I've put the Debye temperature, shear modulus, density and longitudinal speed of sound of 12 crystals that contain phosphorus into the table below. The figures come from SevenNet-0 calculations run in SevenNet.

| crystal | structure | elastic Debye temperature (K) | shear modulus (GPa) | density (g/cm³) | longitudinal speed of sound (km/s) |
|---|---|---|---|---|---|
| MoAsP | Cm | 315.94 | 39.33 | 7.0 | 5.250 |
| Al4As3P | Amm2 | 390.34 | 36.74 | 3.3 | 6.163 |
| Al8SbP7 | Cm | 419.82 | 32.69 | 2.7 | 6.875 |
| InP | wurtzite | 283.95 | 29.83 | 4.6 | 4.583 |
| AlGa7SbP7 | Cm | 319.99 | 29.27 | 4.1 | 5.182 |
| AlIn5P6 | Cm | 294.62 | 29.16 | 4.3 | 4.787 |
| Sn4As3P | Pm-3m | 239.37 | 27.56 | 6.3 | 3.625 |
| Si2P2S | Cmc2_1 | 371.32 | 23.25 | 2.5 | 5.169 |
| Ca3GeP | Pm-3m | 324.38 | 22.66 | 2.4 | 5.461 |
| Al2Ga2Sb3P | Pm | 226.38 | 18.64 | 4.5 | 4.087 |
| Zn2PBr | P-6m2 | 230.48 | 16.75 | 4.4 | 4.159 |
| In4SbAsP2 | P-42m | 193.04 | 16.08 | 5.0 | 3.611 |

The density ranges from 2.4 g/cm³ for Ca3GeP up to 7.0 g/cm³ for MoAsP. On the whole, crystals with a higher density have a lower Debye temperature, though not without exceptions. There are exceptions, such as MoAsP compared with Al2Ga2Sb3P. The density is higher for MoAsP, at 7.0 g/cm³ rather than 4.5 g/cm³, and yet the Debye temperature is higher, at 315.94 K rather than 226.38 K.